Computed longitudinal speed of sound and shear modulus for crystals of space group P-6m2

What the table holds is the longitudinal speed of sound and shear modulus of 11 crystals of space group P-6m2, and every value comes from a PET-OMAD-S calculation run in UPET 0.3.1.

| crystal | longitudinal speed of sound (km/s) | shear modulus (GPa) |
|---|---|---|
| ZrTiSi2 | 6.74 | 66 |
| CaScGeH | 5.07 | 26 |
| ZrTiC2 | 8.39 | 153 |
| InCuAg2 | 3.78 | 32 |
| ZrTiGe2 | 5.56 | 60 |
| Al3Ir | 4.66 | 36 |
| BaPdAs | 3.52 | 19 |
| ZrHfNb2N4 | 6.79 | 138 |
| La2Y2Si3 | 4.04 | 11 |
| ZrHfTiN3 | 6.86 | 143 |
| BaAgAs | 3.59 | 27 |

If we look down the shear modulus column, ZrTiC2 has the highest shear modulus, 153 GPa, while La2Y2Si3 has the lowest shear modulus, 11 GPa. There's a trend here: go to a higher longitudinal speed of sound and the shear modulus tends to be higher too. Not every pair fits. With 5.07 km/s, CaScGeH has a higher longitudinal speed of sound than InCuAg2 (3.78 km/s), and still its shear modulus of 26 GPa is lower than that of InCuAg2, 32 GPa.